The band gap and effective electron mass of crystals of three elements from calculation

Calculations with VASP at the PBEsol level supply the band gap and effective electron mass of the 7 crystals of three elements assembled in the table.

| crystal | structure | band gap (eV) | electron mass (mₑ) |
|---|---|---|---|
| Li3NbO4 | Pnma | 5.15 | 0.743 |
| SrSi6N8 | Imm2 | 3.12 | 1.585 |
| MgSiP2 | Pna2_1 | 1.73 | 0.536 |
| CaSnO3 | cubic perovskite | 1.67 | 0.220 |
| GeSn2N4 | I-42d | 0.69 | 0.099 |
| Ag5AsS4 | Cmc2_1 | 0.69 | 0.221 |
| Li4HgP2 | R-3m | 0.46 | 0.444 |

The data suggest that the effective electron mass is generally larger in crystals whose band gap is larger. One departure from the trend concerns CaSnO3 and Li4HgP2. Although the band gap of CaSnO3 is larger, at 1.67 eV compared with 0.46 eV, its effective electron mass is smaller, 0.220 mₑ against 0.444 mₑ.

Band gaps calculated with PBEsol are usually smaller than measured ones.